## Mean nearest-neighbour distance, density and maximum atomic spin moment of crystals of space group Imm2 that contain oxygen

The 7 crystals of space group Imm2 that contain oxygen in the table below were treated with LDA in SIESTA, and their calculated mean nearest-neighbour distance, density and maximum atomic spin moment are listed. The column for mean atomic mass requires no calculation, since it is fixed by the formula of each crystal. The densities reported here are likely to be slightly high, since LDA usually gives volumes slightly smaller than measured. Calculations of this kind do not show whether all of these crystals can be made, and some of them exist only on paper.

| crystal | mean nearest-neighbour distance (Å) | mean atomic mass (u) | density (g/cm³) | max. spin moment of an atom (μB) |
|---|---|---|---|---|
| MnZn2O3 | 1.95 | 39 | 5.575 | 4.24 |
| Zn2CoO3 | 1.93 | 40 | 5.875 | 2.31 |
| Nb2VSnO8 | 1.98 | 40 | 5.899 | 1.68 |
| VMoSn2O8 | 1.97 | 43 | 6.290 | 1.30 |
| Hf2TiVO8 | 1.93 | 49 | 7.400 | 0.85 |
| NbFeIr2O8 | 1.89 | 55 | 9.064 | 0.79 |
| HfIn2Cu2SnO8 | 2.04 | 56 | 7.469 | 0.08 |

We find no evident correlation between the density and the mean nearest-neighbour distance across these crystals. Of the crystals considered, HfIn2Cu2SnO8 has the largest mean nearest-neighbour distance, at 2.04 Å, whereas NbFeIr2O8, at 1.89 Å, has the smallest.